**Results for point defects in crystals that contain aluminium: maximum atomic spin moment and change in volume per atom**

The table below lists the maximum atomic spin moment and change in volume per atom I have calculated so far for 14 point defects in crystals that contain aluminium, using r2SCAN in the unnamed code.

| crystal | crystal structure | defect | max. spin moment of an atom (μB) | change in volume (%) |
|---|---|---|---|---|
| K2Al2Sb2O7 | P-3m1 | Si-doped, cell of 26 atoms | 0.087 | -1.494 |
| Al4Bi2O9 | Pbam | Ge-doped, cell of 30 atoms | 0.174 | -1.158 |
| ScAl | R-3m | Fe-doped, +4.5% biaxial strain in the (111) plane, cell of 32 atoms | 2.688 | -0.292 |
| AlGa2InAs4 | R3m | Ru-doped, cell of 48 atoms | 0.548 | -0.189 |
| AlFeCo2 | Heusler | Zn-doped, cell of 32 atoms | 2.941 | -0.001 |
| AlFe3 | Fm-3m | Cu-doped, cell of 32 atoms | 2.690 | 0.108 |
| AlGa2In3N6 | P3m1 | Fe-doped, cell of 36 atoms | 3.600 | 0.189 |
| GaAlSb2 | I-42d | Ti-doped, cell of 40 atoms | 0.940 | 0.532 |
| Al2O3 | R-3c | Cr-doped, cell of 40 atoms | 2.535 | 0.946 |
| LaAlO3 | R-3c | 7.14% Ru | 0.643 | 1.176 |
| NbAlCo2 | Heusler | Ir-doped, cell of 32 atoms | 1.281 | 1.349 |
| AlGaB4N6 | Cm | Sn-doped, cell of 72 atoms | 0.193 | 1.867 |
| Al6As3P2N | P31m | Er-doped, cell of 36 atoms | 2.915 | 2.005 |
| SrAl4O7 | C2/c | Pb-doped, cell of 48 atoms | 0.268 | 2.669 |

The change in volume per atom ranges from -1.494 % for Si-doped K2Al2Sb2O7 to 2.669 % for Pb-doped SrAl4O7. I looked for a trend between maximum atomic spin moment and change in volume per atom but found none that is clear in these data. Zn-doped AlFeCo2 and Er-doped Al6As3P2N have nearly the same maximum atomic spin moment (2.941 μB and 2.915 μB), yet their change in volume per atom differs clearly, at -0.001 % against 2.005 %.